**Calculated band gaps for crystals of space group Cmcm that contain oxygen**

Calculations with PBE+D3(BJ) in GPAW 26.7.0 were carried out for 6 crystals of space group Cmcm that contain oxygen, and the resulting band gaps are tabulated below. The crystal structures were relaxed with PBEsol before these calculations. Values of the mean atomic mass derive from the formula rather than from the calculations.

```
crystal   band gap (eV)  mean atomic mass (u)
MgAl2O4             5.2                  20.3
CuSeO4              0.0                  34.4
KAuO2               1.6                  67.0
SrBiClO2            3.4                  72.8
SrBiBrO2            3.2                  81.7
SrBiIO2             2.9                  91.1
```

The band gap and the mean atomic mass do not appear to be related in any clear way here. Along SrBiClO2 3.4 eV, SrBiBrO2 3.2 eV, SrBiIO2 2.9 eV, where only one element changes down a group, the band gap decreases at every step.